# Surface energy and minimum direct gap of films that contain antimony

The table lists the surface energy and minimum direct gap of 15 films that contain antimony, calculated with PBEsol in Quantum ESPRESSO 7.5.

```
crystal,crystal structure,film,surface energy (J/m²),minimum direct gap (eV)
LiSbBr2F2(100),Pmn2_1,5.9 Å,0.211,2.3
AlIn2SbAs2(010),Imm2,8.7 Å,0.570,0.7
AlGa3SbAs3(010),Cm,8.2 Å,0.639,1.3
AlGa4Sb2As3(11-20),R3m,8.3 Å,0.567,1.1
Al2Ga3SbAs4(11-20),R3m,4.1 Å,0.539,1.7
GaInSbN(11-20),P3m1,7.8 Å,0.226,0.3
Ba2AgSb(110),Heusler,11.6 Å,0.494,0.4
GaInSb2(11-20),R3m,8.9 Å,0.451,0.9
Rb3Sb(0001),P6_3/mmc,11.1 Å,0.175,0.5
Al2Ga3Sb5(11-20),R3m,4.3 Å,0.493,1.3
In3Sb2P(11-20),P3m1,6.7 Å,0.476,0.5
BiSbTe2S(010),Pm,14.7 Å,0.385,0.6
SrSb2O6(10-11),P-31m,14.0 Å,0.891,2.3
Ca2SbBr(11-20),P-6m2,7.9 Å,0.325,1.3
Al3SbAsP(010),Cm,6.1 Å,0.807,0.3
```

In this set of crystals, surface energy and minimum direct gap appear to be unrelated. The mean minimum direct gap is 0.6 eV for the 4 crystals that contain indium and 1.2 eV for all others. With surface energies of 0.494 J/m² and 0.493 J/m², Ba2AgSb(110) and Al2Ga3Sb5(11-20) are almost equal in surface energy. Their minimum direct gaps, 0.4 eV and 1.3 eV, are not.